Here we collect 10 crystals of space group Fddd and their mean nearest-neighbour distance, effective electron mass and band gap. Every value was calculated with PBEsol, using VASP. As is usual for PBEsol, the band gaps here are likely smaller than measured values.

| crystal | mean nearest-neighbour distance (Å) | electron mass (mₑ) | band gap (eV) |
|---|---|---|---|
| CO2 | 1.373 | 0.60 | 5.37 |
| SiO2 | 1.616 | 0.52 | 5.60 |
| Li2SO4 | 1.631 | 0.62 | 6.12 |
| Ag2SO4 | 1.719 | 0.47 | 1.07 |
| Na2SO4 | 1.730 | 0.52 | 5.09 |
| GeO2 | 1.731 | 0.40 | 3.31 |
| SnO2 | 1.928 | 0.37 | 2.00 |
| Cs2LiVS4 | 2.517 | 1.50 | 1.57 |
| Na2Pd3Se4 | 2.593 | 0.40 | 0.39 |
| Rb2Pd3Te4 | 2.872 | 0.49 | 0.40 |

- There is a rough trend that the band gap is smaller where the mean nearest-neighbour distance is larger.
- Li2SO4 and CO2 do not follow this. The mean nearest-neighbour distance of Li2SO4 is larger (1.631 Å versus 1.373 Å), but its band gap of 6.12 eV is larger than the 5.37 eV of CO2.
- For Ag2SO4 and Na2SO4 the mean nearest-neighbour distance is nearly the same (1.719 Å vs. 1.730 Å), but the band gap differs noticeably (1.07 eV vs. 5.09 eV).
- Rb2Pd3Te4 comes out with the largest mean nearest-neighbour distance, at 2.872 Å, while CO2 has the smallest mean nearest-neighbour distance, at 1.373 Å.